**Crystals of three elements and their calculated minimum direct gaps**

For 11 crystals of three elements, the minimum direct gaps given below were obtained from LAK calculations performed in VASP. The calculations used structures previously relaxed with r2SCAN. The mean atomic mass is not a result of the calculations but follows directly from the chemical formula.

| crystal | minimum direct gap (eV) | mean atomic mass (u) |
|---|---|---|
| Li2GeO3 (Cmc2_1) | 4.760 | 22.42 |
| Li3VO4 (Pnma) | 4.436 | 16.97 |
| KGeI3 (cubic perovskite) | 0.380 | 98.49 |
| InAlN2 (P3m1) | 0.909 | 42.45 |
| Cd2TeS (R3m) | 0.627 | 96.12 |
| RbAsF6 (R-3) | 6.603 | 34.30 |
| ZrMoO5 (I4mm) | 1.338 | 38.17 |
| YClO (P4/nmm) | 5.777 | 46.79 |
| BiFeO3 (R3c) | 2.273 | 62.56 |
| AlIn4As5 (R3m) | 0.867 | 86.09 |
| IrSnSe (P2_1/c) | 1.169 | 129.97 |

The minimum direct gap of RbAsF6, 6.603 eV, is the largest minimum direct gap in the set. At the other end lies KGeI3, with 0.380 eV. For the majority of entries, a higher mean atomic mass is accompanied by a smaller minimum direct gap.

RbAsF6 and Li3VO4 depart from this tendency. RbAsF6 has the higher mean atomic mass (34.30 u against 16.97 u), yet its minimum direct gap (6.603 eV) is larger than that of Li3VO4 (4.436 eV). Another exception is found in YClO relative to ZrMoO5: the mean atomic mass is higher for YClO (46.79 u versus 38.17 u), whereas the minimum direct gap is larger for YClO (5.777 eV versus 1.338 eV).